Listed here are 6 crystals of space group R-3 with their volume per atom and minimum direct gap, calculated with PBE+D3(BJ) in SIESTA 5.4.2. The mean atomic mass needs no calculation. It follows from the formula.

```json
[
  {"crystal": "CdSnO3", "mean atomic mass (u)": 55.82, "volume per atom (Å³)": 13.40, "minimum direct gap (eV)": 0.973},
  {"crystal": "GaInO3", "mean atomic mass (u)": 46.51, "volume per atom (Å³)": 11.60, "minimum direct gap (eV)": 1.594},
  {"crystal": "CaSnBi2O6", "mean atomic mass (u)": 67.27, "volume per atom (Å³)": 15.32, "minimum direct gap (eV)": 2.402},
  {"crystal": "CaSnO3", "mean atomic mass (u)": 41.36, "volume per atom (Å³)": 13.69, "minimum direct gap (eV)": 3.041},
  {"crystal": "Li3AlH6", "mean atomic mass (u)": 5.38, "volume per atom (Å³)": 8.27, "minimum direct gap (eV)": 3.960},
  {"crystal": "MgSiO3", "mean atomic mass (u)": 20.08, "volume per atom (Å³)": 8.95, "minimum direct gap (eV)": 5.956}
]
```

In general, a larger minimum direct gap goes with a lower mean atomic mass, with some exceptions. The tendency does not hold for CaSnBi2O6 and CdSnO3. Although the minimum direct gap of CaSnBi2O6 is larger (2.402 eV against 0.973 eV), its mean atomic mass is higher (67.27 u against 55.82 u). At 5.956 eV, the minimum direct gap of MgSiO3 is the largest in the set. The minimum direct gap of CdSnO3 is the smallest, at 0.973 eV. The 3 crystals that contain tin have a mean minimum direct gap of 2.139 eV. The others have a mean of 3.837 eV.